Results for crystals of space group R-3m: volume per atom and density

Runs in UPET with PET-OMAD-S gave the volume per atom and density of the 21 crystals of space group R-3m listed in the table. The mean atomic mass was added from the formula and did not come from the calculations.

<table>
<tr><th>crystal</th><th>volume per atom (Å³)</th><th>density (g/cm³)</th><th>mean atomic mass (u)</th></tr>
<tr><td>MgB12C2</td><td>7.703</td><td>2.6</td><td>12</td></tr>
<tr><td>SrLi4P2</td><td>17.296</td><td>2.4</td><td>25</td></tr>
<tr><td>Al</td><td>23.080</td><td>1.9</td><td>27</td></tr>
<tr><td>MgS2</td><td>20.192</td><td>2.4</td><td>29</td></tr>
<tr><td>TiVC2</td><td>9.240</td><td>5.5</td><td>31</td></tr>
<tr><td>CoNiSi4</td><td>12.695</td><td>5.0</td><td>38</td></tr>
<tr><td>BaSrTi2O6</td><td>12.166</td><td>5.7</td><td>42</td></tr>
<tr><td>CdSiN2</td><td>15.424</td><td>4.5</td><td>42</td></tr>
<tr><td>HfTi3N4</td><td>9.823</td><td>8.0</td><td>47</td></tr>
<tr><td>MgCdS2</td><td>18.605</td><td>4.5</td><td>50</td></tr>
<tr><td>Y3InN4</td><td>13.812</td><td>6.6</td><td>55</td></tr>
<tr><td>Ta2Nb3N5</td><td>10.492</td><td>11.2</td><td>71</td></tr>
<tr><td>ZrTa6C7</td><td>11.153</td><td>13.4</td><td>90</td></tr>
<tr><td>Hf4CN3</td><td>11.589</td><td>13.8</td><td>96</td></tr>
<tr><td>RhMo</td><td>14.312</td><td>11.5</td><td>99</td></tr>
<tr><td>ZnCdTe2</td><td>24.742</td><td>7.3</td><td>108</td></tr>
<tr><td>Mo4Te3</td><td>18.955</td><td>9.6</td><td>110</td></tr>
<tr><td>TlSbSe2</td><td>27.386</td><td>7.3</td><td>121</td></tr>
<tr><td>TaCu</td><td>14.998</td><td>13.5</td><td>122</td></tr>
<tr><td>CuIr</td><td>12.931</td><td>16.4</td><td>128</td></tr>
<tr><td>PdPt</td><td>14.714</td><td>17.0</td><td>151</td></tr>
</table>

- Comparing the volume per atom with the density gave no clear pattern for this set.
- For the densities, the mean atomic mass in u was divided by the volume per atom in Å³. Multiplying by 1.6605 converted the result to g/cm³.
- The largest volume per atom in the table was found for TlSbSe2, at 27.386 Å³. The smallest volume per atom was that of MgB12C2, at 7.703 Å³.